This section reports calculated maximum atomic spin moment, outward shift of the neighbours, maximum shift of a host atom and gap between filled and empty levels for 6 point defects in crystals that contain zinc. All values come from PBEsol calculations carried out in the unnamed plane-wave code.

```
crystal       crystal structure                                               defect  max. spin moment of an atom (μB)  mean outward shift of neighbours (Å)  max. shift of a host atom (Å)  gap between filled and empty levels (eV)
ZnNi3O4                    R-3m  O vacancy (next to 4 Ni and 2 Zn), cell of 31 atoms                             1.307                                 -0.13                           0.23                                      0.54
Zn3TeO6                      R3                         Te vacancy, cell of 39 atoms                             0.521                                  0.23                           0.44                                      0.00
Sc2Zn2GaInO8                 Cm           Sc vacancy (site 2 of 2), cell of 27 atoms                             0.316                                  0.27                           0.72                                      0.00
MgZnO2                      R3m                         Zn vacancy, cell of 27 atoms                             0.259                                  0.25                           0.28                                      0.00
MgZnSi2N4                    Pc                         Mg vacancy, cell of 31 atoms                             0.258                                  0.14                           0.21                                      0.00
InGaZnO4                   Imma                  Zn-on-In antisite, cell of 28 atoms                             0.124                                 -0.07                           0.08                                      0.00
```

The outward shift of the neighbours and the maximum shift of a host atom broadly rise together: entries whose outward shift of the neighbours is larger mostly have a maximum shift of a host atom that is larger too. One departure from the trend involves the Zn vacancy in MgZnO2 and the Te vacancy in Zn3TeO6. The outward shift of the neighbours is 0.25 Å for the Zn vacancy in MgZnO2 and 0.23 Å for the Te vacancy in Zn3TeO6, whereas the maximum shift of a host atom is 0.28 Å and 0.44 Å respectively, so the maximum shift of a host atom of the Zn vacancy in MgZnO2 is smaller despite its larger outward shift of the neighbours. The largest outward shift of the neighbours in the table belongs to the Sc vacancy in Sc2Zn2GaInO8 (0.27 Å). The smallest outward shift of the neighbours belongs to the O vacancy in ZnNi3O4 (-0.13 Å).